Crystals that contain carbon, calculated formation energy, density and mean nearest-neighbour distance

This table contains 16 crystals that contain carbon and their formation energy, density and mean nearest-neighbour distance, each calculated with MS-PBEl in VASP. Some of these crystals exist only on paper, and calculations of this type do not tell whether all of them can be made.

```
crystal       structure  formation energy (eV/atom)  density (g/cm³)  mean nearest-neighbour distance (Å)
TaWSi2C4           P3m1                      0.1863             8.14                                1.949
Ni6Cu2C           Fm-3m                      0.0868             8.82                                2.009
V3Ga2WC2           P3m1                     -0.4085             8.50                                2.199
Ta2VCN2              Pm                     -0.6730            11.49                                2.062
Zn2Ni6C           Fm-3m                     -0.1280             8.66                                2.019
Hf6Ta2Si2GeC         C2                     -0.4659            12.87                                2.616
Ta6CN2            P-31m                     -0.7405            15.52                                2.156
V6CN2             P-31m                     -0.7990             6.02                                1.994
TaNbSi2C4          P3m1                      0.0457             6.36                                1.965
Si5C7                Pm                      0.4998             3.31                                1.733
Ta2NbCN2             Pm                     -0.7836            11.74                                2.090
Ta2RuCN2             Pm                     -0.1126            12.17                                2.030
V3Al2WC2           P3m1                     -0.4119             7.01                                2.208
Hf3TaSiC           Aem2                     -0.3947            13.22                                2.516
Ta2WCN2              Pm                     -0.5064            14.32                                2.078
TiWSiC3            P3m1                      0.1822             6.71                                1.956
```

Where the density is higher, the mean nearest-neighbour distance is usually larger as well. Ta2RuCN2 and V3Al2WC2 run against this tendency: Ta2RuCN2 has the higher density (12.17 g/cm³ against 7.01 g/cm³), yet its mean nearest-neighbour distance is smaller (2.030 Å against 2.208 Å). TaWSi2C4 and V6CN2 form a further exception: TaWSi2C4 has the higher density (8.14 g/cm³ against 6.02 g/cm³), yet its mean nearest-neighbour distance is smaller than that of V6CN2 (1.949 Å against 1.994 Å). The mean nearest-neighbour distance ranges from 1.733 Å for Si5C7 to 2.616 Å for Hf6Ta2Si2GeC.